The table below lists the formation energy, density, band gap and mean nearest-neighbour distance of 8 crystals of four elements. All values were calculated with HSE06 in the unnamed code.

```
crystal              formation energy (eV/atom)  density (g/cm³)  band gap (eV)  mean nearest-neighbour distance (Å)
Zr2Ta2CN (P3m1)                         -0.9317            10.62           0.00                                 2.21
Ni5Cu4Pd3Sn4 (Pmmm)                     -0.2246             9.94           0.00                                 2.66
Ti2Pd3MoGe3 (Amm2)                      -0.5873             8.80           0.00                                 2.53
Ba2TaBiO6 (C2/m)                        -2.5755             8.05           3.54                                 2.17
La2TiInO6 (R-3)                         -2.9662             6.76           2.37                                 2.12
AlGa2Cu3O6 (C2/m)                       -1.6788             5.89           2.80                                 1.88
InCuSeS (P1)                            -0.5783             5.18           0.41                                 2.39
Zr2TiSiO8 (Cmm2)                        -3.1586             4.96           3.87                                 1.89
```

The largest mean nearest-neighbour distance in the table was found for Ni5Cu4Pd3Sn4 (2.66 Å), the smallest for AlGa2Cu3O6 (1.88 Å). Crystals with a larger mean nearest-neighbour distance generally also had a higher formation energy. A comparison of La2TiInO6 and AlGa2Cu3O6 gave a contrary result: La2TiInO6 had a larger mean nearest-neighbour distance (2.12 Å, against 1.88 Å for AlGa2Cu3O6), but its formation energy was lower (-2.9662 eV/atom, against -1.6788 eV/atom). A similar mean nearest-neighbour distance did not imply a similar formation energy: AlGa2Cu3O6 and Zr2TiSiO8, with 1.88 Å and 1.89 Å, had a formation energy of -1.6788 eV/atom and -3.1586 eV/atom respectively.